Calculations with PBEsol in VASP 6.6.1 give the defect formation energy and maximum gap near the Fermi level of the 12 aluminium vacancies in crystals that contain phosphorus shown in the table.

```
crystal        crystal structure                                               defect  defect formation energy (eV)  max. gap near the Fermi level (eV)
AlIn2SbP2                   Imm2                         Al vacancy, cell of 29 atoms                           2.5                                0.28
Al6Sb3AsP2                  Pmm2           Al vacancy (site 6 of 6), cell of 47 atoms                           2.9                                0.30
Al3In2P5                     R3m           Al vacancy (site 1 of 3), cell of 29 atoms                           3.6                                0.42
Al3Ga2InP6                    Cm           Al vacancy (site 3 of 3), cell of 35 atoms                           3.7                                0.46
Al4Ga2As5P                  P3m1           Al vacancy (site 4 of 4), cell of 35 atoms                           3.9                                0.59
Al4Ga2As3P3                   Pm           Al vacancy (site 2 of 4), cell of 23 atoms                           3.9                                1.00
Al5SbAs3P                     Cm  Al vacancy (next to 2 As and 2 P), cell of 29 atoms                           4.0                                0.83
Al6GaAs6P                     Cm           Al vacancy (site 2 of 6), cell of 27 atoms                           4.1                                1.07
Al3Ga2InAs2P4                 P1           Al vacancy (site 3 of 3), cell of 35 atoms                           4.3                                0.84
GaAlP2                     I-42d                         Al vacancy, cell of 31 atoms                           4.7                                1.22
Al2Ga3P5                     R3m           Al vacancy (site 2 of 2), cell of 29 atoms                           4.8                                1.22
Al2In3P5                    Imm2                         Al vacancy, cell of 29 atoms                           4.8                                1.10
```

Defect formation energy and maximum gap near the Fermi level tend to rise together, a higher defect formation energy mostly going with a larger maximum gap near the Fermi level. Although the defect formation energy of the Al vacancy in Al5SbAs3P is higher than that of the Al vacancy in Al4Ga2As3P3 (4.0 eV against 3.9 eV), its maximum gap near the Fermi level is smaller (0.83 eV against 1.00 eV). The mean defect formation energy is 3.1 eV for the 3 crystals that contain antimony and 4.2 eV for the remainder. Defect energies are for neutral defects, with atoms exchanged with the pure elements.